# Crystals of two elements: calculated maximum atomic spin moments

This table collects calculated maximum atomic spin moments for 10 crystals of two elements, obtained with LDA in GPAW. The mean atomic mass is given by the composition and needs no calculation.

| crystal | structure | max. spin moment of an atom (μB) | mean atomic mass (u) |
|---|---|---|---|
| TiN | WC type | 0.0 | 31 |
| MnAl3 | Cu3Au type | 1.8 | 34 |
| FeSi | zinc blende | 0.0 | 42 |
| FeNi3 | Cu3Au type | 2.7 | 58 |
| FeNi3 | Fm-3m | 2.6 | 58 |
| CoNi | P4/mmm | 1.6 | 59 |
| Co3Cu2 | Immm | 1.5 | 61 |
| YNi3 | Cu3Au type | 0.0 | 66 |
| FeSb | NiAs type | 1.0 | 89 |
| AgRh | P4/mmm | 0.2 | 105 |

The maximum atomic spin moment and the mean atomic mass appear unrelated across these crystals.